## Lattice parameter a and lattice parameter b of crystals of space group P-1 that contain nitrogen from calculation

We calculate the lattice parameter a and lattice parameter b of 10 crystals of space group P-1 that contain nitrogen with PET-OMat-S, using UPET 0.3.1, and collect the results in the table below.

\begin{tabular}{lrr}
\hline
crystal & a (Å) & b (Å) \\
\hline
Sr2CrN3 & 5.755 & 5.989 \\
Ca4HfN4 & 6.128 & 6.124 \\
Sc2AlGaN4 & 5.337 & 6.169 \\
Sc6Al3Ga2InN12 & 6.176 & 6.265 \\
Sc6Al3GaIn2N12 & 6.225 & 6.319 \\
Sc8Al2GaInN12 & 6.325 & 6.326 \\
YAl10InN12 & 5.941 & 6.689 \\
Sc6Al4GaInN12 & 6.234 & 6.891 \\
Rb3Ag2AuC6N6 & 8.025 & 8.029 \\
Rb3AgAu2C6N6 & 8.048 & 8.055 \\
\hline
\end{tabular}

The lattice parameter b is largest for Rb3AgAu2C6N6, at 8.055 Å, and smallest for Sr2CrN3, at 5.989 Å. As the lattice parameter b rises, the lattice parameter a tends to rise too. YAl10InN12 and Sc6Al3Ga2InN12 go against the tendency. The lattice parameter b of YAl10InN12 is larger (6.689 Å, compared with 6.265 Å), and still its lattice parameter a is smaller: 5.941 Å compared with 6.176 Å.